Films that contain selenium: ionisation energy, band gap and electron affinity

The table below lists ionisation energy, band gap and electron affinity for 7 films that contain selenium, all calculated with RPBE in GPAW. Structures came from an earlier relaxation with r2SCAN.

```
crystal         crystal structure    film  ionisation energy (eV)  band gap (eV)  electron affinity (eV)
HfSe2(001)                 P2_1/c  13.2 Å                    5.24            1.0                     4.2
SnPb2Se3(100)                Immm   4.3 Å                    4.41            1.4                     3.0
ZnHgSe2(11-20)               P3m1   4.1 Å                    5.65            2.2                     3.4
Hg2TeSe(11-20)                R3m   6.9 Å                    4.92            0.8                     4.1
PbSe(110)               rock salt   8.8 Å                    4.50            1.2                     3.3
Li2Se(110)           antifluorite  17.0 Å                    4.95            3.4                     1.5
HfTiSe4(010)               P2_1/m   7.7 Å                    5.84            0.8                     5.0
```

Crystals with a larger electron affinity mostly have a smaller band gap, though not in every case. Compare HfSe2(001) with Hg2TeSe(11-20): HfSe2(001) has the larger electron affinity, 4.2 eV against 4.1 eV, while its band gap of 1.0 eV is larger than the 0.8 eV of Hg2TeSe(11-20).